A comparison of ionisation energy, minimum direct gap and electron affinity across films with (11-20) faces

For 9 films with (11-20) faces, the ionisation energy, minimum direct gap and electron affinity were calculated with HSEsol, using the unnamed code, and the results are collected in the following table. The geometries were not optimised in this step, having previously been relaxed with PBEsol.

```
crystal           crystal structure    film  ionisation energy (eV)  minimum direct gap (eV)  electron affinity (eV)
GaAlN2(11-20)                   R3m   6.3 Å                    6.57                    3.360                   3.337
InAgO2(11-20)                  R-3m   6.6 Å                    5.94                    1.745                   4.193
Mg3ZnO4(11-20)                 R-3m   6.0 Å                    5.69                    2.964                   2.731
In2TlP3(11-20)                 P3m1   8.4 Å                    5.56                    1.571                   3.993
AlInSbAs(11-20)                P3m1   6.5 Å                    5.50                    1.613                   4.266
Al4SbAsP2(11-20)                R3m  10.0 Å                    5.40                    1.320                   4.513
InAlN2(11-20)                  R-3m   6.2 Å                    5.02                    0.356                   4.662
Al2TeC(11-20)                   R3m   5.4 Å                    4.80                    0.797                   4.034
Y3AlN4(11-20)                  R-3m   6.7 Å                    3.48                    1.860                   1.619
```

As a rule, though with some exceptions, the crystals with a larger minimum direct gap are those with a smaller electron affinity. GaAlN2(11-20) departs from this tendency. Its minimum direct gap is larger than that of Y3AlN4(11-20) (3.360 eV against 1.860 eV), yet its electron affinity is larger (3.337 eV against 1.619 eV). At the extremes of the table are GaAlN2(11-20), whose minimum direct gap of 3.360 eV is the largest minimum direct gap listed, and InAlN2(11-20), whose minimum direct gap of 0.356 eV is the smallest minimum direct gap.